# Calculated density of states at the Fermi level and density of crystals that contain gallium

For each of 12 crystals that contain gallium, the table records the density of states at the Fermi level and density as calculated with PBEsol in Quantum ESPRESSO. Such calculations leave open whether each of these crystals can be made, and some of them exist only on paper.

```
crystal     structure  DOS at the Fermi level (states/eV per atom)  density (g/cm³)
La2TiGaO6      P4/mmm                                        0.344            6.922
LaGa2          P6/mmm                                        0.527            6.686
GaAs        NiAs type                                        0.406            6.347
GaInAsN    I2_12_12_1                                        0.011            6.181
GaInAsN          P3m1                                        0.344            6.042
GaInSb2           R3m                                        0.012            5.621
Ga3As2N          P3m1                                        0.120            5.508
AlGaSbN          Pmm2                                        0.309            5.312
SrGa2          P6/mmm                                        0.422            5.038
Ga2SbP            R3m                                        0.029            5.019
CaGa2          P6/mmm                                        0.423            4.667
CaGa2            R-3m                                        0.596            4.212
```

No consistent connection between the density and the density of states at the Fermi level can be seen among these crystals. Of the crystals listed, CaGa2 (R-3m) has the highest density of states at the Fermi level, at 0.596 states/eV per atom, and GaInAsN (I2_12_12_1) the lowest, at 0.011 states/eV per atom.